**Calculated mean nearest-neighbour distance, band gap and formation energy of crystals that contain aluminium**

For 13 crystals that contain aluminium, the mean nearest-neighbour distance, band gap and formation energy given in the table were obtained from PBEsol+D3 calculations performed with SIESTA.

| crystal | mean nearest-neighbour distance (Å) | band gap (eV) | formation energy (eV/atom) |
|---|---|---|---|
| AlGaIn2Se6 (P-6m2) | 2.57 | 0.0 | -0.5128 |
| Al2TeSe (R3m) | 2.55 | 0.9 | -0.4659 |
| Al2BiAs (P3m1) | 2.54 | 0.0 | -0.0914 |
| AlIn4SbAs3P (P1) | 2.53 | 0.3 | -0.2237 |
| Ga3AlAs4 (P-4m2) | 2.46 | 0.9 | -0.3537 |
| Al4Se3S (R3m) | 2.43 | 1.1 | -0.7478 |
| Al4SbAsP2 (R3m) | 2.42 | 0.2 | -0.3746 |
| Al4As3P (P-43m) | 2.42 | 1.2 | -0.4732 |
| AlGa3As2P2 (Amm2) | 2.39 | 1.2 | -0.3907 |
| AlGa3P4 (P-4m2) | 2.36 | 1.5 | -0.4393 |
| LaAlO3 (R-3c) | 2.02 | 3.8 | -3.5758 |
| AlGaAg2O4 (P-6m2) | 1.99 | 1.0 | -1.8119 |
| AlGaAg2O4 (P-3m1) | 1.99 | 1.1 | -1.8119 |

Across the table, the band gap generally runs opposite to the mean nearest-neighbour distance: where the mean nearest-neighbour distance is larger, the band gap is usually smaller. For Al4As3P and AlGaAg2O4 (P-6m2) the tendency does not hold. With 2.42 Å, the mean nearest-neighbour distance of Al4As3P is larger than the 1.99 Å of AlGaAg2O4 (P-6m2), yet its band gap, 1.2 eV, is larger than 1.0 eV. Compared with measured values, the band gaps from PBEsol+D3 are usually smaller.